Point defects in crystals that contain carbon: maximum shift of a host atom, defect formation energy, outward shift of the neighbours and maximum gap near the Fermi level

The maximum shift of a host atom, defect formation energy, outward shift of the neighbours and maximum gap near the Fermi level shown here for 8 point defects in crystals that contain carbon were not measured but calculated, with PBEsol as implemented in GPAW.

| crystal | crystal structure | defect | max. shift of a host atom (Å) | defect formation energy (eV) | mean outward shift of neighbours (Å) | max. gap near the Fermi level (eV) |
|---|---|---|---|---|---|---|
| Si5SnC6 | Cm | Si vacancy (site 1 of 5), cell of 23 atoms | 0.79 | 6.82 | 0.426 | 2.342 |
| SiC | Cm | Si vacancy (site 6 of 6), cell of 23 atoms | 0.82 | 4.25 | 0.357 | 0.865 |
| SiC3 | R3m | C vacancy (next to 4 C), −0.75% biaxial strain in the (0001) plane, cell of 27 atoms | 0.35 | 4.79 | 0.227 | 0.613 |
| Sr2Li2TeC | Pmn2_1 | Li vacancy (11-fold site), cell of 23 atoms | 0.24 | 1.15 | 0.211 | 0.366 |
| Si4SnC5 | R3m | Sn-on-Si antisite (site 4 of 4), cell of 40 atoms | 0.20 | 2.53 | 0.172 | 1.068 |
| Si3Ge2C5 | R3m | C vacancy (site 2 of 5), cell of 39 atoms | 0.18 | 2.68 | 0.081 | 0.241 |
| HfSiC2 | R3m | Hf vacancy, cell of 27 atoms | 0.21 | 7.31 | -0.036 | 0.379 |
| B2CS | R3m | S vacancy, cell of 27 atoms | 0.16 | 2.48 | -0.119 | 1.583 |

The largest maximum shift of a host atom in the table was found for the Si vacancy in SiC (0.82 Å), the smallest for the S vacancy in B2CS (0.16 Å). In most cases, a larger outward shift of the neighbours was accompanied by a larger maximum shift of a host atom. A comparison of the Si vacancy in Si5SnC6 and the Si vacancy in SiC gave a contrary result: the Si vacancy in Si5SnC6 had a larger outward shift of the neighbours (0.426 Å, against 0.357 Å for the Si vacancy in SiC), but its maximum shift of a host atom was smaller (0.79 Å, against 0.82 Å). All defects were neutral. Their energies were given relative to the pure elements, with which atoms were exchanged.